# On the formation energy and lattice parameter a of crystals of space group Pmm2 that contain platinum

This table collects calculated values of formation energy and lattice parameter a for 12 crystals of space group Pmm2 that contain platinum. The calculations used r2SCAN as implemented in GPAW 26.7.0. Unlike the other columns, the mean atomic mass requires no calculation beyond the formula.

```
crystal     formation energy (eV/atom)  mean atomic mass (u)  a (Å)
PtIrW2                           -0.26                   189  2.757
TaPtIrW                          -0.41                   188  2.792
PtIrRuW                          -0.18                   168  2.761
PtIrWMo                          -0.31                   167  2.756
NbPtIrW                          -0.41                   166  2.785
CoPtW2                            0.03                   155  2.700
AgPt2IrMo4                       -0.09                   134  2.743
PtRu3                             0.05                   125  2.736
PtIrSi2                          -0.56                   111  3.338
CrFeNiPt                         -0.16                    90  2.709
CoPtAsP                          -0.22                    90  3.562
CoNiPtSi3                        -0.29                    66  3.742
```

Among these crystals, CoNiPtSi3 reaches the largest lattice parameter a. The crystal with the smallest lattice parameter a is CoPtW2. As a rule, a larger lattice parameter a goes with a lower formation energy, though the rule need not hold for every pair. CoPtAsP and PtIrWMo form an exception. The lattice parameter a of CoPtAsP (3.562 Å) is larger than that of PtIrWMo (2.756 Å). Even so, the formation energy of CoPtAsP (-0.22 eV/atom) is higher than that of PtIrWMo (-0.31 eV/atom). Similar lattice parameters a need not mean similar formation energies. For PtIrWMo and PtRu3 the lattice parameter a is 2.756 Å and 2.736 Å, while the formation energy is -0.31 eV/atom and 0.05 eV/atom.